For 6 sheets that contain selenium, the band gap and effective hole mass were calculated with LDA using SIESTA 5.4.2, and the results are collected in the table below. Each crystal structure was first relaxed with PBE+D3(BJ), and the calculations were then performed on the relaxed structures.

```
crystal            form  band gap (eV)  hole mass (mₑ)
Sb2Se3         4 layers           0.74            0.37
Sn2SeS3        2 layers           0.86            0.43
WMoSeS3        3 layers           0.61            0.91
WMo2Se3S3      2 layers           1.11            1.08
In4Se3S        2 layers           1.04            1.75
GaSe       single layer           1.99            2.76
```

Of the crystals in the table, GaSe has the largest band gap (1.99 eV) and WMoSeS3 the smallest band gap (0.61 eV). There is a general tendency for the effective hole mass to rise with the band gap: a larger band gap mostly goes with a larger effective hole mass. Compare Sb2Se3 with WMoSeS3: Sb2Se3 has the larger band gap (0.74 eV against 0.61 eV) but the smaller effective hole mass (0.37 mₑ against 0.91 mₑ).